### Calculated formation energy, bulk modulus, density and volume per atom for crystals of space group P4/mmm that contain rhodium

The table holds calculated formation energy, bulk modulus, density and volume per atom. It covers 6 crystals of space group P4/mmm that contain rhodium. The calculations used PET-OMat-S in UPET.

| crystal | formation energy (eV/atom) | bulk modulus (GPa) | density (g/cm³) | volume per atom (Å³) |
|---|---|---|---|---|
| TaRhRu2 | -0.3223 | 255.62 | 13.66 | 14.767 |
| Mn2GaRh | -0.1689 | 138.99 | 8.24 | 14.232 |
| Rh6SiGe | -0.2864 | 222.54 | 10.72 | 13.902 |
| Al2RhRu | -0.9005 | 194.68 | 7.94 | 13.488 |
| TaCo2Rh | -0.3442 | 239.19 | 12.84 | 12.992 |
| MnCrCoRh | 0.0262 | 197.47 | 8.68 | 12.859 |

TaRhRu2 has the highest bulk modulus in the table, 255.62 GPa. Mn2GaRh has the lowest bulk modulus, 138.99 GPa. The density and the bulk modulus tend to rise together. A higher density usually comes with a higher bulk modulus. An exception: Mn2GaRh has a higher density than Al2RhRu (8.24 g/cm³ against 7.94 g/cm³). Its bulk modulus is lower all the same (138.99 GPa against 194.68 GPa).